Here 7 titanium-doped crystals that contain tellurium are set side by side by their substitution energy, change in volume per atom, gap between filled and empty levels and distance to the site's neighbours. Every value was computed with r2SCAN using the unnamed code.

```
crystal     crystal structure                      defect  substitution energy (eV)  change in volume (%)  gap between filled and empty levels (eV)  mean distance to neighbours (Å)
Sc6TeO12                  R-3  Ti-doped, cell of 38 atoms                       2.1                 0.023                                     0.630                            2.001
MgTe                 wurtzite  Ti-doped, cell of 48 atoms                       1.3                 0.144                                     1.498                            2.815
HfTe2                   Fd-3m  Ti-doped, cell of 48 atoms                       0.6                -0.877                                     0.000                            2.822
Mg2AlAgTe4              I-42m  Ti-doped, cell of 40 atoms                       0.2                 0.561                                     0.720                            2.699
GaInAg2Te4                I-4  Ti-doped, cell of 40 atoms                      -0.3                 0.471                                     0.501                            2.689
Mo3Te4                    R-3  Ti-doped, cell of 28 atoms                      -0.7                 0.058                                     0.000                            2.879
GeTe                      R3m  Ti-doped, cell of 32 atoms                      -0.9                -1.044                                     0.352                            2.966
```

Of all the crystals listed, Ti-doped Sc6TeO12 has the highest substitution energy, namely 2.1 eV, and Ti-doped GeTe the lowest, namely -0.9 eV. As a rule, crystals with a higher substitution energy here have a smaller distance to the site's neighbours, though the pattern is not without exceptions. The trend does not always hold. Ti-doped MgTe has a higher substitution energy than Ti-doped GaInAg2Te4 (1.3 eV against -0.3 eV), yet its distance to the site's neighbours is larger: 2.815 Å compared with 2.689 Å. All defects are taken as neutral, with energies given for atoms exchanged with the pure elements.